# Crystals of three elements: shear modulus, bulk modulus and volume per atom

Using UPET 0.3.1 with PET-OMat-S, we calculated the shear modulus, bulk modulus and volume per atom for 10 crystals of three elements. The table shows what came out.

```
crystal   structure  shear modulus (GPa)  bulk modulus (GPa)  volume per atom (Å³)
Ni3OsB4          Pm                94.81                 274                   8.6
Ti5CN4         C2/m               169.38                 267                   9.7
ZrCr2N3      I4/mmm                95.34                 172                  10.3
Mn2FeNi3       Pmmm                62.22                 138                  11.9
Ni8Si7Ge         Pm                59.53                 160                  12.3
Mn2CuIr        Pmmm                91.34                 173                  12.8
HfNbSi         Ima2                91.67                 157                  17.5
Nb6AlPt        Pm-3                60.67                 161                  17.7
In5As3P2         Cm                27.81                  52                  28.3
KPbBi          Imma                 4.77                  24                  37.0
```

The volume per atom and the shear modulus mostly move in opposite directions here. The tendency does not hold everywhere. Compare HfNbSi and Mn2FeNi3: the volume per atom is 17.5 Å³ for HfNbSi and 11.9 Å³ for Mn2FeNi3, while the shear modulus is 91.67 GPa for HfNbSi and 62.22 GPa for Mn2FeNi3, so the shear modulus of HfNbSi is higher. The volume per atom spans from 8.6 Å³ for Ni3OsB4 to 37.0 Å³ for KPbBi.